Calculated density of states near the Fermi level, outward shift of the neighbours and maximum shift of a host atom (method PBEsol, code unnamed) are tabulated for 6 platinum vacancies in crystals that contain platinum.

```
crystal     crystal structure                                                                   defect  DOS within 0.4 eV of the Fermi level (states/eV per atom)  mean outward shift of neighbours (Å)  max. shift of a host atom (Å)
Ti2NiPtSi2             Pmn2_1                                             Pt vacancy, cell of 23 atoms                                                        0.6                                 −0.07                           0.26
Pt7Ir                    Cmmm                               Pt vacancy (site 2 of 3), cell of 31 atoms                                                        1.4                                 −0.05                           0.10
Fe6CoPt                  R-3m                                             Pt vacancy, cell of 31 atoms                                                        0.8                                 −0.07                           0.16
Al3NiPt                    Cm  Pt vacancy, −0.5% biaxial strain in the (11-20) plane, cell of 29 atoms                                                        0.3                                 −0.04                           0.13
PdPt5Si5Ge               P4mm                               Pt vacancy (site 5 of 5), cell of 47 atoms                                                        0.2                                 −0.04                           0.21
MnPt7                   Fm-3m                               Pt vacancy (site 1 of 3), cell of 31 atoms                                                        1.1                                 −0.06                           0.06
```

Crystals with a larger maximum shift of a host atom tend to have a lower density of states near the Fermi level. The trend does not hold for the Pt vacancy in Ti2NiPtSi2 compared with the Pt vacancy in Al3NiPt. With a maximum shift of a host atom of 0.26 Å against 0.13 Å, the Pt vacancy in Ti2NiPtSi2 still has the higher density of states near the Fermi level, 0.6 states/eV per atom against 0.3 states/eV per atom. Of all entries, the maximum shift of a host atom is largest for the Pt vacancy in Ti2NiPtSi2, at 0.26 Å, and smallest for the Pt vacancy in MnPt7, at 0.06 Å.